The following table gathers calculated values of the density of states near the Fermi level and maximum atomic spin moment for 9 iron-doped crystals. All of them come from LDA calculations carried out in VASP 6.6.1.

```
crystal     crystal structure                             defect  DOS within 0.4 eV of the Fermi level (states/eV per atom)  max. spin moment of an atom (μB)
NiPt                     R-3m         Fe-doped, cell of 32 atoms                                                       1.39                             2.615
CoO                      R-3m         Fe-doped, cell of 28 atoms                                                       0.76                             3.129
MnRu2Sb               Heusler         Fe-doped, cell of 32 atoms                                                       0.65                             3.322
Cr5Te8                   C2/m         Fe-doped, cell of 26 atoms                                                       0.61                             2.594
AlCu                     R-3m         Fe-doped, cell of 32 atoms                                                       0.37                             0.927
CuC2S2N2                    –  Fe-doped, sheet, cell of 35 atoms                                                       0.34                             0.781
CdPbTe2                  R-3m         Fe-doped, cell of 28 atoms                                                       0.33                             2.948
Al2InAsN2               I-4m2         Fe-doped, cell of 30 atoms                                                       0.29                             3.166
Ga2InSbAs2               P3m1         Fe-doped, cell of 24 atoms                                                       0.26                             1.683
```

Of the crystals in the table, Fe-doped NiPt has the highest density of states near the Fermi level, at 1.39 states/eV per atom, and Fe-doped Ga2InSbAs2 the lowest, at 0.26 states/eV per atom. The density of states near the Fermi level does not follow the maximum atomic spin moment in any recognisable way across this set.